### Point defects in crystals that contain niobium: substitution energy, density of states near the Fermi level and change in volume per atom

This screening covers 9 point defects in crystals that contain niobium. For each crystal, the substitution energy, density of states near the Fermi level and change in volume per atom were computed at the PBEsol level using VASP.

| crystal | crystal structure | defect | substitution energy (eV) | DOS within 0.4 eV of the Fermi level (states/eV per atom) | change in volume (%) |
|---|---|---|---|---|---|
| TiNbAlC | P-6m2 | Si-doped, cell of 32 atoms | -0.146 | 0.4 | -0.8 |
| TaNbN | P31m | F-doped, cell of 27 atoms | 3.070 | 0.5 | 1.4 |
| TaNbSi2 | Pmm2 | W-doped, cell of 32 atoms | 0.617 | 0.4 | -0.3 |
| Ta4NbC5 | R-3m | Cl-doped, cell of 40 atoms | 3.080 | 0.3 | 2.5 |
| TaNb4N5 | P-6m2 | S-doped, cell of 40 atoms | 2.317 | 0.1 | 2.1 |
| NbSi2 | I4/mmm | Zr-doped, cell of 27 atoms | 0.487 | 0.4 | 1.4 |
| TaNb2CN2 | P3m1 | Mo-doped, cell of 24 atoms | 0.909 | 0.3 | -0.6 |
| NbC | I4/mmm | Mo-doped, −0.8% biaxial strain in the (001) plane, cell of 32 atoms | 1.310 | 0.4 | -0.3 |
| ZrNbC2 | R-3m | Ti-doped, cell of 28 atoms | -0.321 | 0.3 | -0.5 |

There is a tendency for change in volume per atom and substitution energy to move in the same direction. Crystals with a larger change in volume per atom mostly show a higher substitution energy. The trend does not hold for Zr-doped NbSi2 and Mo-doped TaNb2CN2. Zr-doped NbSi2 has a larger change in volume per atom than Mo-doped TaNb2CN2 (1.4 % and -0.6 %). Its substitution energy of 0.487 eV is still lower than the 0.909 eV of Mo-doped TaNb2CN2. Of all crystals listed, Cl-doped Ta4NbC5 has the largest change in volume per atom (2.5 %). Si-doped TiNbAlC has the smallest change in volume per atom (-0.8 %).

The defects considered here carry no charge. Atoms removed or added are exchanged with the pure elements.